The band gap and net spin moment per atom of films that contain oxygen

This table gives 10 films that contain oxygen and their band gap and net spin moment per atom. All values come from r2SCAN+rVV10 calculations run in the unnamed plane-wave code. All structures were first relaxed with r2SCAN. The values were then calculated on these structures.

| crystal | crystal structure | film | band gap (eV) | net moment per atom (μB) |
|---|---|---|---|---|
| TaCrO4(110) | I4_1md | 4.6 Å | 1.8 | 0.50 |
| VO2(100) | Pnma | 18.5 Å | 0.0 | 0.33 |
| NbVO4(110) | I4_1md | 9.4 Å | 0.4 | 0.33 |
| TiRuO4(010) | Cmmm | 13.2 Å | 0.0 | 0.33 |
| Ba2FeBiO6(110) | Fm-3m | 11.7 Å | 0.0 | 0.30 |
| Mg4NiO5(100) | C2/m | 12.8 Å | 0.0 | 0.22 |
| La2CoCuO6(11-20) | R-3 | 5.5 Å | 0.0 | 0.22 |
| NbNiO4(001) | P2/c | 5.0 Å | 0.6 | 0.17 |
| CrIn2TeO8(010) | Cmmm | 6.9 Å | 0.4 | 0.17 |
| Sr2VO4(001) | I4/mmm | 12.6 Å | 0.0 | 0.14 |

The net spin moment per atom ranges from 0.14 μB for Sr2VO4(001) to 0.50 μB for TaCrO4(110). The net spin moment per atom does not follow the band gap in any clear way here.